For this report, the surface energy and mean nearest-neighbour distance of 9 films with (100) faces were calculated with PET-OMat-S using UPET 0.3.1, and the results are collected in the following table.

| crystal | crystal structure | film | surface energy (J/m²) | mean nearest-neighbour distance (Å) |
|---|---|---|---|---|
| Pb2SeS(100) | P4/nmm | 8.6 Å | 0.22 | 2.831 |
| Sr2ZnAsP(100) | Cmc2_1 | 8.4 Å | 0.76 | 2.636 |
| LaAl3Cu(100) | I4mm | 4.3 Å | 1.22 | 2.597 |
| Ga3In2As5(100) | C2 | 13.9 Å | 0.69 | 2.548 |
| TiSi2(100) | Cmcm | 7.0 Å | 1.93 | 2.477 |
| NiRuGe2(100) | P2_1 | 9.5 Å | 1.34 | 2.439 |
| PtIrSi2(100) | Pmn2_1 | 5.3 Å | 1.77 | 2.369 |
| CrFeBP(100) | Pmn2_1 | 3.4 Å | 1.56 | 2.045 |
| SiGeN2O(100) | P2_1 | 14.5 Å | 1.67 | 1.696 |

In most cases, the crystals with a larger mean nearest-neighbour distance are the ones whose surface energy is lower, so the two properties tend to change in opposite directions. One exception can be seen when comparing TiSi2(100) with CrFeBP(100). Although TiSi2(100) has the larger mean nearest-neighbour distance (2.477 Å against 2.045 Å), its surface energy of 1.93 J/m² is higher than that of CrFeBP(100), which is 1.56 J/m². A mean surface energy of 1.79 J/m² is found for the 3 crystals that contain silicon, against 0.96 J/m² for all the others.